We calculated the lattice parameter a, c-axis Drude plasma energy and density of states near the Fermi level of 12 crystals of space group I-4m2 that contain silicon. The calculations used PBE and were run in VASP.

| crystal | a (Å) | c-axis Drude plasma energy (eV) | DOS within 0.2 eV of the Fermi level (states/eV per atom) |
|---|---|---|---|
| NbNiRuSi2 | 3.7227 | 4.818 | 0.567 |
| ZrNiPtSi2 | 3.8619 | 5.856 | 0.686 |
| TiPtRuSi2 | 3.9451 | 5.134 | 0.543 |
| ZrNiRuSi2 | 3.8355 | 5.481 | 0.493 |
| ZrPdRuSi2 | 3.9521 | 5.806 | 0.439 |
| TiNiRuSi2 | 3.7685 | 5.095 | 0.605 |
| ZrCoRuSi2 | 3.9013 | 5.337 | 0.497 |
| TiSiN | 4.4352 | 3.955 | 0.736 |
| HfNiRuSi2 | 3.8243 | 5.623 | 0.478 |
| ZrNiMoSi2 | 3.8132 | 3.452 | 0.737 |
| HfPtRuSi2 | 3.9685 | 5.897 | 0.365 |
| ZrPtRuSi2 | 3.9762 | 5.841 | 0.385 |

Crystals with a higher c-axis Drude plasma energy mostly have a lower density of states near the Fermi level. ZrNiPtSi2 and ZrNiRuSi2 go against this. ZrNiPtSi2 has a higher c-axis Drude plasma energy (5.856 eV against 5.481 eV), yet its density of states near the Fermi level is higher (0.686 states/eV per atom against 0.493 states/eV per atom). Compare ZrNiPtSi2 (c-axis Drude plasma energy 5.856 eV, density of states near the Fermi level 0.686 states/eV per atom) with ZrPdRuSi2 (c-axis Drude plasma energy 5.806 eV, density of states near the Fermi level 0.439 states/eV per atom). The c-axis Drude plasma energies nearly match, the densities of states near the Fermi level do not. Down the group, the c-axis Drude plasma energy rises without a break: TiPtRuSi2 5.134 eV, ZrPtRuSi2 5.841 eV, HfPtRuSi2 5.897 eV.